Mean nearest-neighbour distance and surface energy of films that contain tantalum from calculation

For 7 films that contain tantalum, the table reports mean nearest-neighbour distance and surface energy. All entries come from PET-OMat-S calculations run in UPET.

```
crystal         crystal structure    film  mean nearest-neighbour distance (Å)  surface energy (J/m²)
LaTi2TaO8(100)              I-4m2  10.6 Å                               1.8786                  0.219
HfTaN2(11-20)               P-6m2   6.1 Å                               2.0950                  2.036
TaB(001)                rock salt  13.8 Å                               2.2588                  2.059
ZrTaCN(11-20)                 R3m   4.8 Å                               2.1763                  2.686
TaWMo2(110)               Heusler   6.7 Å                               2.6998                  2.907
ZrTa2C3(100)               P2_1/m  16.6 Å                               2.1987                  2.921
TaW2(001)                    Fmmm  20.2 Å                               2.7382                  3.196
```

Sorting by mean nearest-neighbour distance shows a tendency: the larger the mean nearest-neighbour distance, the higher the surface energy, with some departures. TaB(001) and ZrTaCN(11-20) run against this tendency: TaB(001) has the larger mean nearest-neighbour distance of the two (2.2588 Å against 2.1763 Å), yet its surface energy is lower (2.059 J/m² against 2.686 J/m²). At 2.7382 Å, the mean nearest-neighbour distance of TaW2(001) is the largest listed. LaTi2TaO8(100) sits at the other end with 1.8786 Å.